**Minimum direct gap and volume per atom of crystals that contain oxygen, calculated values**

Using PBE in VASP 6.6.1, we calculated the minimum direct gap and volume per atom of 13 crystals that contain oxygen, which the table below summarizes.

```
crystal             minimum direct gap (eV)  volume per atom (Å³)
HfSnO4 (F-43m)                         3.67                  30.0
SiGe2SnO8 (P3)                         3.02                  18.9
CaSeO4 (F-43m)                         2.64                  17.5
La2LuAlO6 (P-6m2)                      3.47                  15.1
SrCaZr2O6 (Pmm2)                       3.64                  14.6
BaSrZrSnO6 (F-43m)                     3.96                  14.6
Ca3ZnO4 (Pm-3m)                        1.03                  13.3
Li7AuO4 (R-3m)                         2.76                  12.9
LaHfAlPbO6 (F-43m)                     3.23                  12.6
ZnP2O6 (C2/c)                          4.69                  12.0
SiSn3O8 (Pmmm)                         0.83                  11.5
LuScB2O6 (R-3)                         4.38                  10.9
CaHfAl2O6 (R32)                        3.86                  10.1
```

No systematic trend connects the volume per atom with the minimum direct gap in the table. The volume per atom spans from 10.1 Å³ for CaHfAl2O6 to 30.0 Å³ for HfSnO4.